We consider 8 single layers that contain sulfur. Their electron affinity, band gap and ionisation energy were calculated with VASP at the PBEsol level and are listed below. The geometries entering these calculations come from an earlier relaxation with PBE.

```json
[
  {"crystal": "Zr3Se5S", "electron affinity (eV)": 5.196, "band gap (eV)": 0.54, "ionisation energy (eV)": 5.7},
  {"crystal": "ZrSn3S8", "electron affinity (eV)": 5.958, "band gap (eV)": 0.66, "ionisation energy (eV)": 6.6},
  {"crystal": "BiSb3Te2Se2S2", "electron affinity (eV)": 4.907, "band gap (eV)": 0.89, "ionisation energy (eV)": 5.8},
  {"crystal": "Ge4SeS3", "electron affinity (eV)": 3.456, "band gap (eV)": 1.39, "ionisation energy (eV)": 4.8},
  {"crystal": "Ga2In4Se3S3", "electron affinity (eV)": 4.604, "band gap (eV)": 1.45, "ionisation energy (eV)": 6.1},
  {"crystal": "Ga3TeSeS", "electron affinity (eV)": 4.089, "band gap (eV)": 1.61, "ionisation energy (eV)": 5.7},
  {"crystal": "Sn2Pb2S3O", "electron affinity (eV)": 2.595, "band gap (eV)": 1.72, "ionisation energy (eV)": 4.3},
  {"crystal": "InS", "electron affinity (eV)": 3.827, "band gap (eV)": 1.94, "ionisation energy (eV)": 5.8}
]
```

The ionisation energy is highest for ZrSn3S8, at 6.6 eV, and lowest for Sn2Pb2S3O, at 4.3 eV. As the electron affinity increases, the ionisation energy mostly increases too. Zr3Se5S and Ga2In4Se3S3 form an exception: with electron affinity values of 5.196 eV and 4.604 eV, the ionisation energy of Zr3Se5S (5.7 eV) is lower than that of Ga2In4Se3S3 (6.1 eV).